## Crystals that contain gallium: effective electron mass and band gap

Using VASP with mBJ, we calculated the effective electron mass and band gap of 7 crystals that contain gallium. Here are the numbers. Before these calculations, all structures were relaxed with PBE. The mean atomic mass column is derived from the formula alone and is not part of the computed results.

| crystal | structure | electron mass (mₑ) | band gap (eV) | mean atomic mass (u) |
|---|---|---|---|---|
| Li2GaInO4 | C222_1 | 0.514 | 4.278 | 32.80 |
| Al2GaBN4 | Fmm2 | 0.458 | 4.232 | 23.82 |
| Al6GaBN8 | P-42m | 0.441 | 4.659 | 22.16 |
| MgZnGa4O8 | F-43m | 0.357 | 4.624 | 35.47 |
| GaIn3O6 | R3 | 0.272 | 3.118 | 51.02 |
| Ga4Ag4TeSeS6 | P1 | 0.231 | 1.783 | 69.33 |
| AlGa2SbP2 | P3m1 | 0.136 | 0.477 | 58.36 |

Broadly speaking, the crystals whose effective electron mass is larger are the ones whose mean atomic mass is lower. One exception is Li2GaInO4 compared with Al6GaBN8: Li2GaInO4 has the larger effective electron mass of the two (0.514 mₑ against 0.441 mₑ), yet its mean atomic mass is higher (32.80 u against 22.16 u).